# Distance to the site's neighbours and change in volume per atom of molybdenum-doped crystals

The table lists distance to the site's neighbours and change in volume per atom for 12 molybdenum-doped crystals, calculated with SevenNet-0 in SevenNet 0.13.0.

```json
[
  {"crystal": "ZrHfV4", "crystal structure": "F-43m", "defect": "Mo-doped, cell of 24 atoms", "mean distance to neighbours (Å)": 2.98, "change in volume (%)": -2.2},
  {"crystal": "HfN", "crystal structure": "zinc blende", "defect": "Mo-doped, cell of 32 atoms", "mean distance to neighbours (Å)": 2.21, "change in volume (%)": -1.2},
  {"crystal": "Zr2Hf2C3N", "crystal structure": "R-3m", "defect": "Mo-doped, cell of 32 atoms", "mean distance to neighbours (Å)": 2.30, "change in volume (%)": -0.9},
  {"crystal": "Nb3CN2", "crystal structure": "P-6m2", "defect": "Mo-doped, cell of 24 atoms", "mean distance to neighbours (Å)": 2.25, "change in volume (%)": -0.7},
  {"crystal": "TiNbCo4", "crystal structure": "F-43m", "defect": "Mo-doped, cell of 24 atoms", "mean distance to neighbours (Å)": 2.80, "change in volume (%)": -0.6},
  {"crystal": "MgTe", "crystal structure": "wurtzite", "defect": "Mo-doped, cell of 48 atoms", "mean distance to neighbours (Å)": 2.72, "change in volume (%)": -0.6},
  {"crystal": "NbAlO4", "crystal structure": "Cmmm", "defect": "Mo-doped, +2% biaxial strain in the (001) plane, cell of 24 atoms", "mean distance to neighbours (Å)": 2.00, "change in volume (%)": -0.5},
  {"crystal": "TaNbCo4", "crystal structure": "F-43m", "defect": "Mo-doped, cell of 24 atoms", "mean distance to neighbours (Å)": 2.82, "change in volume (%)": -0.5},
  {"crystal": "Ta4NbN5", "crystal structure": "P-6m2", "defect": "Mo-doped, cell of 40 atoms", "mean distance to neighbours (Å)": 2.28, "change in volume (%)": -0.2},
  {"crystal": "W2B", "crystal structure": "I4/mcm", "defect": "Mo-doped, cell of 24 atoms", "mean distance to neighbours (Å)": 2.78, "change in volume (%)": -0.1},
  {"crystal": "ZrTi2N3", "crystal structure": "I4/mmm", "defect": "Mo-doped, cell of 30 atoms", "mean distance to neighbours (Å)": 2.24, "change in volume (%)": 0.1},
  {"crystal": "ReW6", "crystal structure": "C2/m", "defect": "Mo-doped, cell of 28 atoms", "mean distance to neighbours (Å)": 2.75, "change in volume (%)": 0.2}
]
```

Within this set, there is no evident tendency linking distance to the site's neighbours with change in volume per atom. The 5 crystals that contain nitrogen have a mean distance to the site's neighbours of 2.26 Å, compared with 2.69 Å for the others.